# Table of density of states near the Fermi level, distance to the site's neighbours and change in volume per atom for point defects in crystals that contain cadmium

For each of 8 point defects in crystals that contain cadmium, the table records the density of states near the Fermi level, distance to the site's neighbours and change in volume per atom as calculated with PBEsol in VASP.

```
crystal   crystal structure                                                               defect  DOS within 0.4 eV of the Fermi level (states/eV per atom)  mean distance to neighbours (Å)  change in volume (%)
Li6Tl5Cd               P3m1                                                             16.7% Al                                                       0.33                           2.9810                  0.96
Cd2SO                  Cmmm  Cl-doped, +0.5% biaxial strain in the (110) plane, cell of 32 atoms                                                       0.05                           2.6083                  0.86
Cd4TeSe3             P4/mmm                                           Sb-doped, cell of 32 atoms                                                       0.33                           2.8901                 -0.16
CdAuSn2               P-3m1                                           Mg-doped, cell of 36 atoms                                                       0.36                           2.9816                 -0.26
TaCd3                P4/mmm   W-doped, +0.5% biaxial strain in the (001) plane, cell of 32 atoms                                                       0.37                           2.9721                 -0.41
Nb2Cd3P4              P-43m                                           Ag-doped, cell of 36 atoms                                                       0.56                           2.4346                 -0.53
CdAg              CsCl type                                                             12.5% Li                                                       0.25                           2.8439                 -0.77
CdPbTe2                R-3m                                                               25% Al                                                       0.19                           2.9463                 -3.49
```

Sorting the crystals by change in volume per atom leaves the distance to the site's neighbours without any clear pattern. No crystal in the table exceeds the distance to the site's neighbours of Mg-doped CdAuSn2, which is 2.9816 Å, and none falls below that of Ag-doped Nb2Cd3P4, which is 2.4346 Å.